**Longitudinal speed of sound and bulk modulus of crystals that contain bismuth from calculation**

For this numerical experiment the longitudinal speed of sound and bulk modulus of 8 crystals that contain bismuth were calculated with PET-OMat-S, using UPET, and the results are collected in the following table. The mean atomic mass in the table is not a result of the calculations but follows directly from the chemical formula.

| crystal | structure | longitudinal speed of sound (km/s) | bulk modulus (GPa) | mean atomic mass (u) |
|---|---|---|---|---|
| Ag4Bi4Se7S | R3m | 3.2 | 54.78 | 115.8 |
| Al3BiSbAs | P3m1 | 4.3 | 48.56 | 81.1 |
| Hf3Ru3BiAsP | P-6 | 4.3 | 150.29 | 128.2 |
| NbAg2BiO6 | R-3 | 5.2 | 136.09 | 61.4 |
| ZnCdBi4 | F222 | 2.1 | 26.98 | 169.0 |
| Nb6BiSb | Pm-3 | 4.7 | 150.75 | 111.0 |
| La4Bi3Sb | Pm-3m | 3.2 | 47.05 | 163.0 |
| VCrBi2 | P-3m1 | 3.5 | 71.63 | 130.2 |

The longitudinal speed of sound spans a range from 2.1 km/s for ZnCdBi4 up to 5.2 km/s for NbAg2BiO6. On the whole, the longitudinal speed of sound is lower where the mean atomic mass is higher, even if not every pair of crystals follows this pattern. Not all crystals follow the trend, as VCrBi2 and Ag4Bi4Se7S show. The mean atomic mass is higher for VCrBi2 (130.2 u versus 115.8 u), but the longitudinal speed of sound of VCrBi2, 3.5 km/s, is higher than that of Ag4Bi4Se7S, 3.2 km/s.